# Computed band gap, effective hole mass and mean nearest-neighbour distance of selected crystals of space group P4mm

We calculated the band gap, effective hole mass and mean nearest-neighbour distance of 7 crystals of space group P4mm with PBE, using VASP 6.6.1. The results are collected in the table. Calculations of this kind do not show whether all of these crystals can be made, and some of them exist only on paper.

```
crystal       band gap (eV)  hole mass (mₑ)  mean nearest-neighbour distance (Å)
In2Tl2IBr2Cl           1.54           0.439                                 3.27
Ti2SnPbO6              1.11           0.582                                 1.98
Cs2Mg2BiSb             0.73           0.456                                 3.29
Mg2ZnCdS4              0.63           0.500                                 2.58
BaSc2Si2               0.60           1.017                                 2.79
ScAlIn2N4              0.48           0.666                                 2.13
LiBiSe2                0.35           0.195                                 2.69
```

The largest band gap in the table belongs to In2Tl2IBr2Cl, at 1.54 eV. The smallest belongs to LiBiSe2, at 0.35 eV. Knowing the mean nearest-neighbour distance of a crystal in this table tells little about its band gap. The mean nearest-neighbour distance hardly differs between In2Tl2IBr2Cl (3.27 Å) and Cs2Mg2BiSb (3.29 Å), while the band gap does: 1.54 eV for In2Tl2IBr2Cl, 0.73 eV for Cs2Mg2BiSb.